Using VASP 6.6.1 at the PBE level, we computed the density and volume per atom of 15 crystals that contain barium. The table collects these results. The column with the mean atomic mass comes straight from the formula, not from the calculations.

| crystal | density (g/cm³) | mean atomic mass (u) | volume per atom (Å³) |
|---|---|---|---|
| BaS (Ama2) | 4.18 | 85 | 33.68 |
| BaY (CsCl type) | 4.27 | 113 | 44.03 |
| BaCr (rock salt) | 3.77 | 95 | 41.71 |
| BaAs7 (Fm-3m) | 6.14 | 83 | 22.37 |
| BaCaSn4O8 (P-31m) | 5.64 | 56 | 16.39 |
| BaZrO3 (P1) | 6.05 | 55 | 15.18 |
| Ba2Ir (P6/mmm) | 8.71 | 156 | 29.66 |
| Ba2ZnP2 (P4_2/mcm) | 4.51 | 80 | 29.62 |
| BaBr (Pmmm) | 3.57 | 109 | 50.50 |
| Ba3Al (I4/mmm) | 4.23 | 110 | 43.11 |
| BaH4 (I4/mmm) | 3.60 | 28 | 13.05 |
| BaZr2O3 (P4/mmm) | 5.63 | 61 | 18.07 |
| BaMn3 (Cu3Au type) | 6.01 | 76 | 20.87 |
| BaV3 (Cu3Au type) | 6.43 | 73 | 18.72 |
| Ba3Au (Cu3Au type) | 5.75 | 152 | 43.94 |

Of the crystals in the table, BaBr has the largest volume per atom, 50.50 Å³, and BaH4 has the smallest, 13.05 Å³. In most cases, the crystal with the larger volume per atom also has the higher mean atomic mass. A counterexample is found in BaBr and Ba2Ir: 50.50 Å³ against 29.66 Å³ in volume per atom, so BaBr has the larger volume per atom, but 109 u against 156 u in mean atomic mass, so its mean atomic mass is lower. With a volume per atom of 29.66 Å³ and 29.62 Å³, Ba2Ir and Ba2ZnP2 are almost alike in this respect. Their mean atomic mass is not: 156 u against 80 u.